Crystals of two elements: band gap and effective electron mass

This table holds calculated band gap and effective electron mass for 6 crystals of two elements. The method is EV93, and the program is VASP 6.6.1. Before these calculations, the structures had been relaxed with HSE06. The mean atomic mass is not a calculated result. It follows from the formula.

```json
[
  {"crystal": "Al2O3", "structure": "R-3c", "band gap (eV)": 6.7, "mean atomic mass (u)": 20, "electron mass (mₑ)": 0.393},
  {"crystal": "In2O3", "structure": "R-3c", "band gap (eV)": 1.7, "mean atomic mass (u)": 56, "electron mass (mₑ)": 0.189},
  {"crystal": "CdSe", "structure": "wurtzite", "band gap (eV)": 1.3, "mean atomic mass (u)": 96, "electron mass (mₑ)": 0.120},
  {"crystal": "SiO2", "structure": "P6_3/mmc", "band gap (eV)": 5.4, "mean atomic mass (u)": 20, "electron mass (mₑ)": 0.611},
  {"crystal": "SiC", "structure": "P3m1", "band gap (eV)": 1.9, "mean atomic mass (u)": 20, "electron mass (mₑ)": 0.359},
  {"crystal": "SnO2", "structure": "P6_3/mmc", "band gap (eV)": 2.1, "mean atomic mass (u)": 50, "electron mass (mₑ)": 0.284}
]
```

Crystals with a larger effective electron mass mostly have a lower mean atomic mass. The effective electron mass ranges from 0.120 mₑ for CdSe up to 0.611 mₑ for SiO2.